**Crystals that contain nitrogen: calculated elastic constant C44, bulk modulus and minimum optical phonon frequency**

Listed below are the calculated elastic constant C44, bulk modulus and minimum optical phonon frequency of 11 crystals that contain nitrogen. The calculations were done with PET-OMat-S in UPET 0.3.1.

```
crystal	structure	C44 (GPa)	bulk modulus (GPa)	min. optical phonon at Γ (cm⁻¹)
Lu3Te3N	P-62m	6	44	35.33
Al3Ga2As4N	I-4m2	56	76	62.28
HfSn5N8	I-4	65	100	67.26
AlIn2N3	I-4m2	94	139	102.90
HfNiN2	I4_1/amd	54	162	101.69
Hf3CN	R-3	106	193	108.26
Sc5TiN6	P-3m1	152	202	113.66
Al3B3PN5	P3m1	78	211	89.51
YTi3N4	Pm-3m	128	228	158.26
Hf2NbCN2	I4mm	119	257	122.27
Nb4CN3	Pm-3m	70	275	-241.09
```

- In most cases, a higher elastic constant C44 goes together with a higher minimum optical phonon frequency.
- A comparison of Nb4CN3 with HfNiN2 runs against this tendency: Nb4CN3 has a higher elastic constant C44 (70 GPa against 54 GPa), and yet its minimum optical phonon frequency, -241.09 cm⁻¹, is lower than the 101.69 cm⁻¹ of HfNiN2.
- The highest elastic constant C44 in the table belongs to Sc5TiN6, with 152 GPa, and the lowest elastic constant C44 to Lu3Te3N, with 6 GPa.

In the table above, negative phonon frequencies are used to denote imaginary frequencies. An imaginary frequency means that the structure is not stable in this form.